### Crystals of three elements: calculated net spin moments per atom

We calculated the net spin moments per atom of 12 crystals of three elements with r2SCAN in VASP. The table gives the values. Structural relaxation had been carried out earlier with PBE+U, and the relaxed structures were used as given. No calculation was needed for the mean atomic mass, which followed from the formula.

```
crystal	mean atomic mass (u)	net moment per atom (μB)
Cs2FeO2 (Ibam)	71	0.00
Ba4VO6 (R-3c)	63	0.09
FeCu6O4 (P4_2/nmc)	46	0.37
VTeO4 (P2_1/c)	40	0.17
Mn6SnO8 (Immm)	38	1.18
MnCu2F4 (P4_122)	37	0.00
Mn3RhO6 (P2_1/c)	36	1.20
SrMnF5 (P2_12_12_1)	34	0.57
Cr4GeO7 (P6_3)	33	0.00
Mn4OF6 (Ccce)	32	0.00
NbMnF7 (P2_1/m)	31	0.56
Co2Si2O7 (C2/c)	26	0.00
```

Comparing the net spin moment per atom with the mean atomic mass gave no clear pattern for the crystals in the table. A mean net spin moment per atom of 0.58 μB was found for the 6 crystals that contain manganese, and one of 0.10 μB for all others.